We start with 11 crystals of space group P3m1. Their volume per atom, density of states near the Fermi level and density were calculated with LAK in VASP, and the table shows the results.

```
crystal    volume per atom (Å³)  DOS within 0.2 eV of the Fermi level (states/eV per atom)  density (g/cm³)
NbWCN                     11.07                                                      0.438           11.356
InNiAu2Sn                 21.42                                                      0.407           10.640
Al3NiRhIr                 13.17                                                      0.516            9.134
Al3NiPtRh                 13.49                                                      0.515            8.980
SiGe2Pb3                  33.82                                                      0.130            6.505
Ga2SbN                    20.28                                                      0.229            5.634
Ge5C                      20.35                                                      0.080            5.101
SiGe2C                    18.73                                                      0.217            4.108
Al3SbN2                   16.57                                                      0.154            3.854
Al3SbPN                   19.77                                                      0.179            3.467
Si4GeC                    17.66                                                      0.028            3.087
```

Crystals with a higher density tend to have a higher density of states near the Fermi level as well, although the trend is not strict. One exception is worth pointing out: SiGe2Pb3 has a higher density than SiGe2C (6.505 g/cm³ against 4.108 g/cm³), but its density of states near the Fermi level is lower, 0.130 states/eV per atom compared with 0.217 states/eV per atom. The 3 crystals that contain nickel have a mean density of 9.585 g/cm³, while the rest average 5.389 g/cm³. At one end of the range is NbWCN, whose density is highest in the table at 11.356 g/cm³, and at the other end is Si4GeC, whose density is lowest, at 3.087 g/cm³.